For 7 point defects in crystals that contain germanium, the change in volume per atom, substitution energy and maximum atomic spin moment were calculated with PBE using the unnamed code. The results are tabulated below.

| crystal | crystal structure | defect | change in volume (%) | substitution energy (eV) | max. spin moment of an atom (μB) |
|---|---|---|---|---|---|
| CeCu2Ge2 | I4/mmm | Si-doped, cell of 25 atoms | -0.8 | -0.184 | 0.597 |
| Co3RuSi3Ge | R3 | Pd-doped, cell of 32 atoms | 0.2 | 0.385 | 0.278 |
| La3ScGe3 | P-6m2 | Ti-doped, cell of 28 atoms | -1.1 | 0.739 | 0.599 |
| CoNiSi3Ge | R3m | Mn-doped, cell of 24 atoms | 0.4 | 0.898 | 0.986 |
| Y2Ge2O7 | Fd-3m | Ga-doped, cell of 44 atoms | 0.8 | 1.608 | 0.059 |
| Si3GeO8 | Immm | Fe-doped, cell of 36 atoms | 1.0 | 4.341 | 1.459 |
| Zn2GeSnO6 | R3 | N-doped, cell of 40 atoms | 0.4 | 4.414 | 0.554 |

Fe-doped Si3GeO8 came out with the largest change in volume per atom (1.0 %), while Ti-doped La3ScGe3 had the smallest change in volume per atom (-1.1 %). In most cases, a crystal with a larger change in volume per atom also showed a higher substitution energy.

Ga-doped Y2Ge2O7 and N-doped Zn2GeSnO6 were one exception. Although Ga-doped Y2Ge2O7 had the larger change in volume per atom (0.8 %, against 0.4 % for N-doped Zn2GeSnO6), its substitution energy of 1.608 eV was lower than the 4.414 eV of N-doped Zn2GeSnO6. Mean change in volume per atom: 0.7 % for the 3 crystals that contain oxygen, -0.3 % for the others.

Each defect was neutral, and its energy referred to exchange of atoms with the pure elements.